This table gives calculated values of the density of states near the Fermi level, maximum shift of a host atom and outward shift of the neighbours for 8 point defects in crystals that contain carbon. All values come from PBEsol calculations run in VASP.

\begin{tabular}{lrrrrr}
\hline
crystal & crystal structure & defect & DOS within 0.4 eV of the Fermi level (states/eV per atom) & max. shift of a host atom (Å) & mean outward shift of neighbours (Å) \\
\hline
Hf2MoSiC4 & P3m1 & Si vacancy, cell of 31 atoms & 0.387 & 1.5 & 0.725 \\
SiC & Imm2 & C vacancy (site 2 of 3), cell of 29 atoms & 0.157 & 0.8 & -0.252 \\
WSiC2 & P3m1 & C vacancy (next to 1 Si and 3 W), cell of 35 atoms & 0.289 & 0.5 & 0.049 \\
TiTa2C3 & I4/mmm & Ta vacancy, cell of 29 atoms & 0.252 & 0.1 & 0.045 \\
Re2C & P6\_3/mmc & C-on-Re antisite, cell of 24 atoms & 0.359 & 0.1 & -0.010 \\
Zr3NbC4 & R-3m & Zr vacancy (site 1 of 2), cell of 31 atoms & 0.286 & 0.1 & 0.074 \\
La2CCl & R-3m & Cl vacancy, cell of 27 atoms & 0.468 & 0.1 & -0.008 \\
Hf4CN3 & Pm-3m & Hf vacancy (next to 2 C and 4 N), cell of 31 atoms & 0.220 & 0.1 & 0.068 \\
\hline
\end{tabular}

With 0.725 Å, the outward shift of the neighbours of the Si vacancy in Hf2MoSiC4 is the largest in this table. The outward shift of the neighbours of the C vacancy in SiC, −0.252 Å, is the smallest. For these crystals, knowing the density of states near the Fermi level tells you little about the outward shift of the neighbours.